Refractive index at 589 nm with excitons, exciton binding energy and energy of the first bright exciton of crystals that contain scandium

For 11 crystals that contain scandium, the table gives the refractive index at 589 nm with excitons, exciton binding energy and energy of the first bright exciton as calculated with HSE06+BSE in VASP 6.6.1. All structures come from a prior relaxation with r2SCAN.

| crystal | structure | refractive index at 589 nm, with excitons | binding energy of the lowest direct exciton (eV) | first bright exciton (eV) |
|---|---|---|---|---|
| ScVO4 | I4_1/a | 2.43 | 0.8 | 3.474 |
| ScNbO4 | I4_1/a | 2.37 | 0.7 | 4.630 |
| ScNbO4 | P2/c | 2.35 | 0.6 | 4.646 |
| ScVO4 | Cmcm | 2.19 | 1.0 | 3.773 |
| Sc2TiSnO7 | Cm | 2.10 | 1.5 | 4.603 |
| ScAlO3 | R3c | 2.06 | 0.9 | 5.836 |
| ScZnGaO4 | R3m | 2.01 | 0.4 | 3.774 |
| Sc2SiSnO7 | Cm | 1.99 | 0.8 | 5.182 |
| ScBO3 | R-3c | 1.98 | 0.8 | 5.470 |
| ScPO4 | I4_1/amd | 1.94 | 1.1 | 5.939 |
| Sc2Si2O7 | C2/m | 1.91 | 1.2 | 5.809 |

In most cases, a higher refractive index at 589 nm with excitons goes together with a lower energy of the first bright exciton. Compare ScNbO4 (P2/c) with ScZnGaO4: ScNbO4 (P2/c) has the higher refractive index at 589 nm with excitons, 2.35 against 2.01, while its energy of the first bright exciton of 4.646 eV is higher than the 3.774 eV of ScZnGaO4.

A further case is ScNbO4 (I4_1/a), which has a higher refractive index at 589 nm with excitons than ScVO4 (Cmcm) (2.37 and 2.19) but an energy of the first bright exciton that is higher than the one for ScVO4 (Cmcm) (4.630 eV versus 3.773 eV). Compare ScZnGaO4 and Sc2SiSnO7: almost equal in refractive index at 589 nm with excitons (2.01, 1.99), they part clearly in energy of the first bright exciton (3.774 eV, 5.182 eV). ScPO4 shows the highest energy of the first bright exciton in the table, at 5.939 eV, while ScVO4 (I4_1/a) has the lowest, at 3.474 eV.